**Formation energy, volume per atom and lattice parameter b of crystals of space group Immm that contain selenium**

Each row gives one of 8 crystals of space group Immm that contain selenium. The columns hold the formation energy, volume per atom and lattice parameter b, as calculated with PBE in Quantum ESPRESSO 7.5.

<table>
<tr><th>crystal</th><th>formation energy (eV/atom)</th><th>volume per atom (Å³)</th><th>b (Å)</th></tr>
<tr><td>La3SeS2</td><td>-2.10</td><td>26.4</td><td>5.9644</td></tr>
<tr><td>La3Se2S</td><td>-2.04</td><td>27.4</td><td>6.0358</td></tr>
<tr><td>MgPb2SeS2</td><td>-0.77</td><td>24.9</td><td>5.8864</td></tr>
<tr><td>Sn3Se2S</td><td>-0.42</td><td>26.8</td><td>5.9954</td></tr>
<tr><td>Sn5SeS4</td><td>-0.42</td><td>25.5</td><td>5.8931</td></tr>
<tr><td>GaIn2Se3</td><td>-0.41</td><td>24.6</td><td>5.9371</td></tr>
<tr><td>Ge3Se2S</td><td>-0.21</td><td>21.8</td><td>5.5958</td></tr>
<tr><td>BiSbSe3</td><td>-0.08</td><td>27.8</td><td>6.0461</td></tr>
</table>

The largest lattice parameter b here is 6.0461 Å, for BiSbSe3. The smallest is 5.5958 Å, for Ge3Se2S. The lattice parameter b and the volume per atom tend to rise together. Some crystals do not follow this. GaIn2Se3 and MgPb2SeS2 do not fit the tendency. The lattice parameter b is 5.9371 Å for GaIn2Se3 and 5.8864 Å for MgPb2SeS2. The volume per atom is 24.6 Å³ for GaIn2Se3 and 24.9 Å³ for MgPb2SeS2, so the volume per atom of GaIn2Se3 is smaller.